### Change in volume per atom and distance to the site's neighbours in point defects in crystals that contain sulfur

The table lists change in volume per atom and distance to the site's neighbours for 15 point defects in crystals that contain sulfur. All values were calculated with r2SCAN+D3(BJ) in GPAW.

<table>
<tr><th>crystal</th><th>crystal structure</th><th>defect</th><th>change in volume (%)</th><th>mean distance to neighbours (Å)</th></tr>
<tr><td>Al4Se3S</td><td>P3m1</td><td>Sn-doped, cell of 32 atoms</td><td>-0.243</td><td>2.6322</td></tr>
<tr><td>BeS2</td><td>Cccm</td><td>25% Lu, +4.5% biaxial strain in the (001) plane</td><td>10.362</td><td>2.4944</td></tr>
<tr><td>Ga2SeS</td><td>P3m1</td><td>Br-doped, cell of 48 atoms</td><td>0.859</td><td>2.6566</td></tr>
<tr><td>SnS2</td><td>CdI2 type</td><td>25% P, −1.6% biaxial strain in the (0001) plane</td><td>2.208</td><td>2.6908</td></tr>
<tr><td>NbW2MoS8</td><td>P-6m2</td><td>12.5% Sb</td><td>3.059</td><td>2.9878</td></tr>
<tr><td>TaWSe2S2</td><td>P3m1</td><td>12.5% P</td><td>0.189</td><td>2.4103</td></tr>
<tr><td>WMo3S8</td><td>Imm2</td><td>Nb-doped, cell of 24 atoms</td><td>0.446</td><td>2.4349</td></tr>
<tr><td>Sn2SeS3</td><td>Cm</td><td>16.7% As</td><td>-2.446</td><td>2.6852</td></tr>
<tr><td>WMoS4</td><td>Pmmn</td><td>25% Al</td><td>1.019</td><td>2.3989</td></tr>
<tr><td>BPS4</td><td>I222</td><td>25% Ge, +2.4% biaxial strain in the (001) plane</td><td>0.342</td><td>2.2119</td></tr>
<tr><td>HfS2</td><td>CdI2 type</td><td>P-doped, cell of 27 atoms</td><td>-1.424</td><td>2.5592</td></tr>
<tr><td>Mo2Se3S</td><td>P3m1</td><td>8.33% As</td><td>-0.919</td><td>2.5059</td></tr>
<tr><td>MoS2</td><td>R3m</td><td>Ta-doped, cell of 36 atoms</td><td>-0.122</td><td>2.4355</td></tr>
<tr><td>GeSnS4</td><td>P3m1</td><td>6.25% Cl</td><td>1.155</td><td>2.6514</td></tr>
<tr><td>In6Te3Se2S</td><td>P3m1</td><td>16.7% Cd</td><td>-1.159</td><td>2.7575</td></tr>
</table>

Change in volume per atom and distance to the site's neighbours do not follow each other in any clear way in this set. Of all the crystals here, NbW2MoS8 with 12.5% Sb has the largest distance to the site's neighbours. Its value is 2.9878 Å. The smallest distance to the site's neighbours is that of BPS4 with 25% Ge, 2.2119 Å.